### Calculated mean nearest-neighbour distance and surface energy for films that contain manganese

Below are calculated values of the mean nearest-neighbour distance and surface energy for 20 films that contain manganese, obtained with MACE-MPA-0 in MACE 0.3.16.

| crystal | crystal structure | film | mean nearest-neighbour distance (Å) | surface energy (J/m²) |
|---|---|---|---|---|
| VMn2Al(110) | Heusler | 4.1 Å | 2.44 | 2.256 |
| MnP4(010) | P-1 | 21.4 Å | 2.20 | 0.764 |
| MnGe(001) | P2_13 | 4.8 Å | 2.45 | 1.125 |
| MnFe2(001) | I4/mmm | 15.9 Å | 2.46 | 2.750 |
| MnGaCo2(110) | Heusler | 8.0 Å | 2.45 | 1.982 |
| CaMnO3(100) | Pnma | 5.4 Å | 1.94 | 0.937 |
| MnFe2Ni9(0001) | P-3m1 | 6.1 Å | 2.47 | 2.381 |
| Mn3Zn2Al(110) | P4/mmm | 5.8 Å | 2.58 | 1.590 |
| Ti2MnCo(110) | P4/mmm | 6.3 Å | 2.53 | 2.287 |
| CaMnSi(100) | P4/nmm | 9.7 Å | 2.54 | 1.099 |
| ScMnAu4(010) | C2/m | 5.4 Å | 2.80 | 1.236 |
| MnFe3NiPt(110) | P4mm | 5.4 Å | 2.49 | 2.245 |
| MnInNi2(110) | Heusler | 8.6 Å | 2.55 | 1.263 |
| VMnSi4(100) | C2/m | 11.3 Å | 2.45 | 1.532 |
| Mn3Sn(0001) | P6_3/mmc | 6.5 Å | 2.67 | 1.217 |
| Mn3Ir(0001) | P6_3/mmc | 6.0 Å | 2.56 | 2.277 |
| MnCoNi2(110) | F-43m | 5.9 Å | 2.38 | 1.874 |
| NaMnSb(100) | P4/nmm | 6.5 Å | 2.77 | 0.512 |
| NaMnF4(001) | P2_1/c | 8.4 Å | 1.95 | 0.410 |
| VMnBe(010) | Ama2 | 7.7 Å | 2.31 | 2.556 |

Sorting the crystals by surface energy gives no clear ordering of the mean nearest-neighbour distance. The 3 crystals that contain iron have a mean surface energy of 2.459 J/m², compared with 1.466 J/m² for the others. Across the table, the surface energy ranges from 0.410 J/m² for NaMnF4(001) to 2.750 J/m² for MnFe2(001).